Listed below are the volume per atom, effective electron mass, minimum direct gap and formation energy of 6 crystals that contain copper, as calculated using r2SCAN and the unnamed code.

```
crystal           volume per atom (Å³)  electron mass (mₑ)  minimum direct gap (eV)  formation energy (eV/atom)
CuAgBr2 (P3m1)                  25.940                0.19                      0.7                       -0.46
ScCuSe2 (I-42d)                 24.210                1.09                      1.5                       -1.15
CuInS2 (P-4m2)                  21.216                0.08                      0.3                       -0.66
HfCu2Se3 (C2/m)                 20.890                0.80                      0.8                       -0.86
CaCu2Se2 (P-3m1)                19.512                0.15                      1.2                       -0.97
NaLiCu2O2 (Immm)                13.337                0.77                      1.9                       -1.16
```

The data indicate an inverse tendency: where the formation energy is higher, the minimum direct gap is mostly smaller. One departure from the trend involves CuAgBr2 and CuInS2: CuAgBr2 has the higher formation energy of the two (-0.46 eV/atom versus -0.66 eV/atom) but the larger minimum direct gap (0.7 eV versus 0.3 eV). The formation energy ranges from -1.16 eV/atom for NaLiCu2O2 to -0.46 eV/atom for CuAgBr2.